Lattice parameter a and minimum optical phonon frequency for a set of crystals with the half-Heusler structure

The following 10 crystals with the half-Heusler structure were calculated with optB88-vdW in SIESTA, and the table gives their lattice parameter a and minimum optical phonon frequency. Mean atomic masses follow from the formula of each crystal and are not results of the calculations.

```
crystal  mean atomic mass (u)  a (Å)  min. optical phonon at Γ (cm⁻¹)
NaSrP                    47.2  7.024                           172.63
ScRhS                    60.0  5.953                           183.27
CoMoSi                   61.0  5.562                           271.35
NaSrAs                   61.8  7.180                           156.39
RuMoSi                   75.0  5.827                           224.34
ScRhSe                   75.6  6.127                           158.48
NaSrSb                   77.5  7.597                           129.06
IrMoSi                  105.4  5.873                           238.37
YNiBi                   118.9  6.479                           150.10
YPtBi                   164.3  6.756                           114.62
```

Of the crystals listed, CoMoSi has the highest minimum optical phonon frequency, at 271.35 cm⁻¹, and YPtBi the lowest, at 114.62 cm⁻¹. The minimum optical phonon frequency and the lattice parameter a broadly move in opposite directions: a higher minimum optical phonon frequency usually comes with a smaller lattice parameter a. NaSrP and YNiBi do not follow this tendency. NaSrP has the higher minimum optical phonon frequency (172.63 cm⁻¹ against 150.10 cm⁻¹), but its lattice parameter a (7.024 Å) is larger than that of YNiBi (6.479 Å). One more exception is given by NaSrAs and YPtBi. Although the minimum optical phonon frequency of NaSrAs is higher (156.39 cm⁻¹ compared with 114.62 cm⁻¹), the lattice parameter a of NaSrAs is larger (7.180 Å compared with 6.756 Å). Along NaSrP 172.63 cm⁻¹, NaSrAs 156.39 cm⁻¹, NaSrSb 129.06 cm⁻¹, the minimum optical phonon frequency drops from one member to the next.